Effective electron mass and density for a set of crystals of space group R3m

For 10 crystals of space group R3m, the effective electron mass and density were calculated with PBEsol, using the unnamed code. The values are given in the table below.

| crystal | electron mass (mₑ) | density (g/cm³) |
|---|---|---|
| YInCdO4 | 0.2 | 6.0 |
| Al4SbAs2P | 0.3 | 3.6 |
| BaMgTi2O6 | 1.5 | 4.8 |
| Mg4ZnCd3Te8 | 0.1 | 4.8 |
| ZnCdTeSe | 0.1 | 5.7 |
| Si4GeC5 | 0.3 | 3.8 |
| Sc2AlIn2N5 | 0.6 | 6.2 |
| Zr2AuRhSn2 | 1.0 | 9.3 |
| Al2GaB2N5 | 0.4 | 4.1 |
| Mg2Zn3Se5 | 0.1 | 4.5 |

Of the crystals listed, Zr2AuRhSn2 has the highest density, at 9.3 g/cm³, and Al4SbAs2P the lowest, at 3.6 g/cm³. In this set of crystals, the effective electron mass shows no clear dependence on the density.